### The net spin moment per atom and density of crystals that contain copper

This table collects the net spin moment per atom and density of 9 crystals that contain copper. Each value was calculated in VASP with PBE.

<table>
<tr><th>crystal</th><th>net moment per atom (μB)</th><th>density (g/cm³)</th></tr>
<tr><td>FeCuPt2 (P4/mmm)</td><td>1.0</td><td>15.1</td></tr>
<tr><td>Ni3CuAg2 (P3m1)</td><td>0.3</td><td>9.3</td></tr>
<tr><td>Co2Cu (C2/m)</td><td>1.1</td><td>8.9</td></tr>
<tr><td>CoCu (C2/m)</td><td>0.8</td><td>8.9</td></tr>
<tr><td>Co2Cu2SbAs (P4mm)</td><td>0.1</td><td>8.4</td></tr>
<tr><td>MnCuSb (I-4m2)</td><td>0.0</td><td>7.1</td></tr>
<tr><td>CoCuO2 (P4/mmm)</td><td>0.0</td><td>6.6</td></tr>
<tr><td>Li2CuW2O8 (P-1)</td><td>0.1</td><td>6.5</td></tr>
<tr><td>CuAgO4 (Imma)</td><td>0.0</td><td>4.8</td></tr>
</table>

Splitting the table by whether the crystals contain oxygen gives a mean net spin moment per atom of 0.0 μB for those 3 and 0.6 μB for the rest. Crystals with a larger net spin moment per atom tend to have a higher density as well. The comparison of Li2CuW2O8 with MnCuSb departs from the trend: the net spin moment per atom is 0.1 μB for Li2CuW2O8 and 0.0 μB for MnCuSb, but the density is 6.5 g/cm³ and 7.1 g/cm³, so Li2CuW2O8 has the lower value.